For 6 crystals of two elements we calculated the density of states near the Fermi level and Fermi velocity with revPBE+SOC in FLEUR, and the results are in the table below. These calculations start from structures that had already been relaxed with PBEsol. Keep in mind that the mean atomic mass is worked out from the formula alone.

| crystal | structure | DOS within 0.2 eV of the Fermi level (states/eV per atom) | mean atomic mass (u) | mean Fermi velocity (×10⁵ m/s) |
|---|---|---|---|---|
| ScRu | CsCl type | 0.880 | 73.0 | 5.3 |
| ZrRu | CsCl type | 0.306 | 96.1 | 6.5 |
| HfRu | CsCl type | 0.223 | 139.8 | 6.7 |
| PtPb | NiAs type | 0.493 | 201.1 | 7.7 |
| PtBi | NiAs type | 0.479 | 202.0 | 8.2 |
| PtSn | NiAs type | 0.374 | 156.9 | 9.6 |

On the whole, the mean atomic mass and the Fermi velocity go up together: a higher mean atomic mass tends to come with a higher Fermi velocity. The trend breaks for PtPb and PtSn. PtPb has a mean atomic mass of 201.1 u and PtSn one of 156.9 u, yet the Fermi velocity is 7.7 ×10⁵ m/s for PtPb and 9.6 ×10⁵ m/s for PtSn, so lower for PtPb. If we split the table, the 3 crystals that contain ruthenium average 6.2 ×10⁵ m/s in Fermi velocity, and the remaining ones 8.5 ×10⁵ m/s.